I calculated the band gaps of 10 crystals that contain oxygen with PBE0@PBE in GPAW, and the results are in the table below. These values were computed on structures that had already been relaxed with PBE. The mean atomic mass is given by the formula alone, so it is not a calculated result.

\begin{tabular}{lrrr}
\hline
crystal & structure & mean atomic mass (u) & band gap (eV) \\
\hline
Ba3ZrSn2O9 & Cmmm & 59 & 4.169 \\
Ba2SrZrSn2O9 & P3m1 & 56 & 4.889 \\
ZrHfO4 & I-4m2 & 56 & 6.718 \\
ZrHfO4 & P2\_1/m & 56 & 6.966 \\
Sr2WO5 & Pnma & 55 & 5.246 \\
W3MoO12 & P4 & 52 & 2.691 \\
SiGeSnO6 & P2 & 35 & 5.321 \\
Si2GeSnO8 & Pmmm & 31 & 4.405 \\
KLi6BiO6 & R-3m & 28 & 3.701 \\
Mg3ZnO4 & R-3m & 25 & 5.664 \\
\hline
\end{tabular}

The band gap ranges from 2.691 eV for W3MoO12 to 6.966 eV for ZrHfO4 (P2_1/m). Knowing the band gap of one of these crystals doesn't tell you much about its mean atomic mass. If you separate the 4 crystals that contain zirconium from the others, the mean band gap comes to 5.686 eV for them and 4.505 eV for the rest.